## Computed surface energy and density of states near the Fermi level of films that contain nickel

For 11 films that contain nickel, the surface energy and density of states near the Fermi level given here were computed at the PBEsol level using Quantum ESPRESSO.

| crystal | crystal structure | film | surface energy (J/m²) | DOS within 0.2 eV of the Fermi level (states/eV per atom) |
|---|---|---|---|---|
| NiSi(100) | Pmmn | 8.9 Å | 1.8 | 0.4 |
| CoNiIrSi6(100) | I4mm | 3.8 Å | 1.6 | 0.4 |
| KNi2Sb2P2(100) | Immm | 15.7 Å | 0.9 | 0.5 |
| TiAlNiRu(110) | P4mm | 6.4 Å | 2.1 | 0.5 |
| SrNi2Ge2(101) | I4/mmm | 7.7 Å | 1.1 | 0.6 |
| NiO(110) | rock salt | 5.8 Å | 1.0 | 0.8 |
| Zr2NiPt(010) | Amm2 | 6.7 Å | 2.0 | 0.9 |
| NiMo(101) | P4/mmm | 12.8 Å | 2.6 | 1.0 |
| FeNi2Pt(110) | Pmmm | 4.2 Å | 2.1 | 1.0 |
| Ni3C(10-10) | R-3c | 3.9 Å | 2.6 | 1.1 |
| NiCu(11-20) | R-3m | 4.9 Å | 2.5 | 1.2 |

There is a general tendency for the surface energy to increase along with the density of states near the Fermi level, with some departures from it. NiO(110) and NiSi(100) run counter to this tendency. NiO(110) has the higher density of states near the Fermi level of the two, 0.8 states/eV per atom against 0.4 states/eV per atom, but a lower surface energy, 1.0 J/m² against 1.8 J/m².